### Films with (11-20) faces: calculated mean nearest-neighbour distance and surface energy

Here you find 10 films with (11-20) faces with their mean nearest-neighbour distance and surface energy, each calculated with MACE-MPA-0 in MACE.

| crystal | crystal structure | film | mean nearest-neighbour distance (Å) | surface energy (J/m²) |
|---|---|---|---|---|
| Si2GeC(11-20) | R3m | 5.1 Å | 2.01 | 0.863 |
| Ga5As4P(11-20) | R3m | 6.0 Å | 2.42 | 0.600 |
| AlGaO3(11-20) | R3m | 6.2 Å | 1.84 | 1.229 |
| CeTiS2(11-20) | R-3m | 7.5 Å | 2.49 | 0.781 |
| AgAu(11-20) | WC type | 8.7 Å | 2.83 | 0.824 |
| Al2CO(11-20) | P-6m2 | 8.7 Å | 1.94 | 1.275 |
| Mg5TeS4(11-20) | R-3m | 3.8 Å | 2.45 | 0.403 |
| Ga2O3(11-20) | R-3 | 10.2 Å | 1.85 | 0.868 |
| NiPdSi4(11-20) | R-3m | 3.9 Å | 2.32 | 1.089 |
| NbN(11-20) | WC type | 4.4 Å | 2.11 | 2.489 |

The mean nearest-neighbour distance ranges from 1.84 Å for AlGaO3(11-20) up to 2.83 Å for AgAu(11-20). The surface energy and the mean nearest-neighbour distance mostly move in opposite directions: where the surface energy is higher, the mean nearest-neighbour distance is usually smaller. The tendency breaks for NbN(11-20) and Ga2O3(11-20). With 2.489 J/m² against 0.868 J/m², the surface energy of NbN(11-20) is higher, yet its mean nearest-neighbour distance (2.11 Å) is larger than that of Ga2O3(11-20) (1.85 Å). You find a further exception in AgAu(11-20) and Ga5As4P(11-20). Although AgAu(11-20) has the higher surface energy, 0.824 J/m² compared with 0.600 J/m² for Ga5As4P(11-20), its mean nearest-neighbour distance of 2.83 Å is larger than the 2.42 Å of Ga5As4P(11-20).